**Table of outward shift of the neighbours, gap between filled and empty levels and maximum shift of a host atom for point defects in crystals that contain oxygen**

This table covers 17 point defects in crystals that contain oxygen. For each crystal it gives outward shift of the neighbours, gap between filled and empty levels and maximum shift of a host atom, as calculated with PBEsol in VASP.

```
crystal,crystal structure,defect,mean outward shift of neighbours (Å),gap between filled and empty levels (eV),max. shift of a host atom (Å)
SiGeS2O2,C2,"Si-on-Ge antisite (next to 4 O), cell of 24 atoms",-0.1,2.35,0.22
Zr3HfO8,Pmm2,"Zr vacancy (site 1 of 2), cell of 23 atoms",0.2,0.00,0.28
MgZn3O4,Amm2,"O vacancy (next to 2 Mg and 2 Zn), cell of 31 atoms",-0.1,1.69,0.21
TiO2,P6_422,"Ti vacancy, cell of 26 atoms",0.0,0.34,1.20
La2LuYO6,P3m1,"Lu-on-La antisite (site 1 of 2), cell of 30 atoms",-0.2,3.70,0.29
SiO2,I-42d,"O vacancy, cell of 23 atoms",-0.3,5.50,0.70
BaMnO3,P6_3mc,"Mn-on-Ba antisite, cell of 30 atoms",0.0,0.00,0.19
ScZnInO4,R3m,"O vacancy (next to 1 Sc and 3 Zn), cell of 27 atoms",-0.1,1.00,0.17
LaYNb2O8,C2,"O vacancy (site 1 of 4), cell of 23 atoms",0.0,0.75,0.13
Mg2AlIn3O8,R-3m,"In-on-Mg antisite, cell of 28 atoms",0.1,0.00,0.08
Mn2BiSbO6,R3,"Sb-on-Mn antisite (site 2 of 2), cell of 30 atoms",0.0,0.00,0.29
ZnCdSnO4,Imma,"O vacancy (next to 2 Cd, 1 Sn and 1 Zn), cell of 27 atoms",0.0,0.36,0.42
Cd2WMoO8,P2,"O vacancy (site 4 of 4), cell of 23 atoms",0.3,1.00,0.87
SiGe3O8,C2,"Ge vacancy (site 2 of 2), cell of 23 atoms",-0.4,1.09,0.71
NaMnO2,P-1,"Mn vacancy, cell of 31 atoms",0.2,0.00,0.56
Ba2ZrTiO6,P4mm,"O vacancy (next to 2 Zr), cell of 29 atoms",0.0,0.00,0.07
AlGaO3,R3c,"Al-on-Ga antisite, cell of 40 atoms",-0.1,3.99,0.07
```

Sorting the table by the gap between filled and empty levels does not bring the maximum shifts of a host atom into any clear order.